**Comparing point defects in crystals that contain indium by distance to the site's neighbours and substitution energy**

The table below lists the distance to the site's neighbours and substitution energy of 13 point defects in crystals that contain indium, all calculated with r2SCAN in the unnamed plane-wave code.

```
crystal      crystal structure                                                                defect  mean distance to neighbours (Å)  substitution energy (eV)
Zr6In2Co                 P-62m                                            Sc-doped, cell of 27 atoms                             3.24                    -0.163
ThInNi                   P-62m                                            Mg-doped, cell of 27 atoms                             3.09                     0.821
Sr2InPd2                  C2/c                                            Hg-doped, cell of 30 atoms                             2.85                     0.331
In3Pd2                   P-3m1                                            Cd-doped, cell of 30 atoms                             2.79                     0.215
AlGaIn2Sb4                P3m1  Mg-doped, −2.4% biaxial strain in the (0001) plane, cell of 32 atoms                             2.73                    -0.253
InAs               zinc blende                                            Sn-doped, cell of 32 atoms                             2.69                     1.245
In2Pt             antifluorite                                            Ge-doped, cell of 24 atoms                             2.65                     0.621
GaIn4Sb3As2                 Cm                                            Al-doped, cell of 30 atoms                             2.63                    -0.167
GaInP2                      Cm                                            Se-doped, cell of 36 atoms                             2.57                     0.709
Sc2GaIn2N5                  Cm                                             S-doped, cell of 30 atoms                             2.51                     1.624
CuInS2                   I-42d                                            Ag-doped, cell of 32 atoms                             2.50                     1.770
Ga3InO6                     Cm                                             P-doped, cell of 30 atoms                             2.28                     5.290
In2O3                     R-3c                                            Cu-doped, cell of 30 atoms                             2.06                     3.845
```

The largest distance to the site's neighbours belongs to Sc-doped Zr6In2Co, at 3.24 Å. At the other end sits Cu-doped In2O3, whose distance to the site's neighbours of 2.06 Å is the smallest in the table. As a general pattern, the substitution energy tends to be lower where the distance to the site's neighbours is larger. Some crystals may not follow it. Not every pair follows it. Compare Mg-doped ThInNi and Al-doped GaIn4Sb3As2: the distance to the site's neighbours of Mg-doped ThInNi is 3.09 Å, that of Al-doped GaIn4Sb3As2 is 2.63 Å, but for the substitution energy we find 0.821 eV for Mg-doped ThInNi and -0.167 eV for Al-doped GaIn4Sb3As2, so the substitution energy of Mg-doped ThInNi is higher.

All defects here are neutral. Their energies refer to atoms exchanged with the pure elements.